Bulk modulus and elastic constant C11 of crystals that contain arsenic: calculated values

Scope: 13 crystals that contain arsenic. Quantities: bulk modulus and elastic constant C11. Method: GFN1-xTB, run in tblite.

| crystal | bulk modulus (GPa) | C11 (GPa) |
|---|---|---|
| Ga3In3AsP5 (P3m1) | 67.3 | 103.05 |
| Al3Ga4As7 (R3m) | 60.1 | 103.37 |
| AlGa5As4P2 (R3) | 59.0 | 106.96 |
| Al4Ga2As5P (P3m1) | 64.4 | 110.05 |
| Al6AsP5 (R3) | 69.3 | 121.87 |
| Ga5SbAs4 (I-4m2) | 55.9 | 97.66 |
| Al2GaAsP2 (I-4m2) | 68.3 | 122.17 |
| GaAl3As4 (P3m1) | 64.6 | 105.64 |
| Al5AsP4 (I-4m2) | 69.1 | 125.16 |
| In5As2P3 (R3m) | 61.2 | 91.56 |
| AlGa4InAs6 (P3m1) | 59.8 | 96.66 |
| Al3AsP2 (P3m1) | 69.4 | 123.44 |
| GaB3As2N2 (P3m1) | 161.4 | 209.74 |

Most crystals with a higher bulk modulus also show a higher elastic constant C11. Compare Ga3In3AsP5 and AlGa5As4P2. The bulk modulus is 67.3 GPa for Ga3In3AsP5 and 59.0 GPa for AlGa5As4P2, and the elastic constant C11 is 103.05 GPa for Ga3In3AsP5 and 106.96 GPa for AlGa5As4P2. The crystal with the higher bulk modulus thus has the lower elastic constant C11, against the tendency. Likewise, In5As2P3 and Ga5SbAs4 do not follow the tendency: although the bulk modulus of In5As2P3 (61.2 GPa) is higher than that of Ga5SbAs4 (55.9 GPa), the elastic constant C11 of In5As2P3 (91.56 GPa) is lower than that of Ga5SbAs4 (97.66 GPa). GaB3As2N2 has the highest bulk modulus in the table, 161.4 GPa, and Ga5SbAs4 the lowest, 55.9 GPa.